### Band gaps across crystals that contain indium

The table below lists band gaps for 10 crystals that contain indium. These are calculated values, obtained with LDA (VWN) using FLEUR. All structures used here come from an earlier relaxation with HSE06. The mean atomic mass in the table is not a calculated result. It follows directly from the formula.

| crystal | structure | band gap (eV) | mean atomic mass (u) |
|---|---|---|---|
| InCl | Cmcm | 1.4 | 75.1 |
| InBr | Cmcm | 1.2 | 97.4 |
| InAuO2 | P6_3/mmc | 0.0 | 85.9 |
| YInS2 | R3m | 0.8 | 67.0 |
| Sc2InN3 | C2/c | 1.3 | 41.1 |
| InI | Cmcm | 1.3 | 120.9 |
| ScInS2 | R3m | 0.2 | 56.0 |
| Sc2InN3 | I4/mmm | 0.4 | 41.1 |
| Sc4AlInN6 | Cmmm | 0.3 | 33.8 |
| AgInTe2 | I-42d | 0.0 | 119.5 |

Comparing the mean atomic mass with the band gap across the table, no obvious trend shows up. The mean atomic mass is almost identical for InI (120.9 u) and AgInTe2 (119.5 u), while the band gap is quite different: 1.3 eV against 0.0 eV.